Mean nearest-neighbour distance and density of selected crystals of space group P4/mmm that contain nitrogen

Calculated values of mean nearest-neighbour distance and density are tabulated for 9 crystals of space group P4/mmm that contain nitrogen. The method is r2SCAN and the program VASP.

| crystal | mean nearest-neighbour distance (Å) | density (g/cm³) |
|---|---|---|
| ThYN2 | 2.511 | 8.99 |
| Sc5AlN6 | 2.155 | 4.22 |
| CaMg2BiN | 2.444 | 5.40 |
| LuY2AlN | 2.546 | 6.21 |
| Sc5InN6 | 2.244 | 5.02 |
| ZrNbN2 | 2.247 | 7.74 |
| Sc5GaN6 | 2.192 | 4.68 |
| NaN3 | 1.550 | 2.05 |
| TiInN2 | 2.217 | 7.02 |

Of all the entries, ThYN2 has the highest density, at 8.99 g/cm³. The lowest is that of NaN3, at 2.05 g/cm³. The density and the mean nearest-neighbour distance tend to rise together. ZrNbN2 and LuY2AlN go against this: ZrNbN2 has the higher density (7.74 g/cm³ against 6.21 g/cm³), yet its mean nearest-neighbour distance is smaller (2.247 Å against 2.546 Å).